# Table of formation energy, mean nearest-neighbour distance and effective hole mass for crystals of space group R32

We computed the formation energy, mean nearest-neighbour distance and effective hole mass of 7 crystals of space group R32 with TPSS in VASP 6.6.1. The values are listed below.

```
crystal     formation energy (eV/atom)  mean nearest-neighbour distance (Å)  hole mass (mₑ)
Sc5AlN6                         -1.739                                 2.07             0.4
Mg6As2PBr3                      -0.811                                 2.68             0.5
Mg6AsP2Br3                      -0.808                                 2.66             0.6
ZrAl2PbO6                       -2.677                                 1.98             1.2
ScInO3                          -2.589                                 2.12             1.4
ZrIn2PbO6                       -1.832                                 2.10             2.0
Sc2ZrPbO6                       -2.892                                 2.07             3.0
```

The mean nearest-neighbour distance is largest for Mg6As2PBr3 (2.68 Å) and smallest for ZrAl2PbO6 (1.98 Å). In most cases, a higher formation energy goes together with a larger mean nearest-neighbour distance. The trend does not hold for Sc5AlN6 and ScInO3. Although Sc5AlN6 has the higher formation energy of the two (-1.739 eV/atom against -2.589 eV/atom), its mean nearest-neighbour distance is smaller than that of ScInO3 (2.07 Å against 2.12 Å).